### The bulk modulus, mean nearest-neighbour distance, longitudinal speed of sound and Poisson's ratio of crystals of space group C222

Calculations with MACE-MPA-0 in MACE provide the bulk modulus, mean nearest-neighbour distance, longitudinal speed of sound and Poisson's ratio of the 7 crystals of space group C222 gathered in the table below.

```
crystal    bulk modulus (GPa)  mean nearest-neighbour distance (Å)  longitudinal speed of sound (km/s)  Poisson's ratio
AgAuBi8                    50                               3.0206                               2.313             0.44
In8AuPd                    42                               2.8224                               2.523             0.42
Sn9Pb3O16                  44                               2.1673                               3.194             0.35
GaInSb2                    47                               2.9263                               3.204             0.34
Ti2NbO6                    67                               1.8543                               5.821             0.42
Cr8CN3                    217                               1.9226                               7.005             0.32
B6SbAsP4                  158                               2.0114                               7.884             0.30
```

The mean nearest-neighbour distances range from 1.8543 Å for Ti2NbO6 up to 3.0206 Å for AgAuBi8. The mean nearest-neighbour distance broadly moves against the longitudinal speed of sound, so that crystals whose longitudinal speed of sound is higher tend to have a mean nearest-neighbour distance that is smaller.

The tendency does not hold everywhere. Compared with Ti2NbO6, B6SbAsP4 has the higher longitudinal speed of sound (7.884 km/s against 5.821 km/s) but a mean nearest-neighbour distance that is larger, 2.0114 Å against 1.8543 Å. Sn9Pb3O16, with a longitudinal speed of sound of 3.194 km/s, and GaInSb2, with 3.204 km/s, are hardly to be told apart by this measure, but their mean nearest-neighbour distances, 2.1673 Å and 2.9263 Å, are clearly different.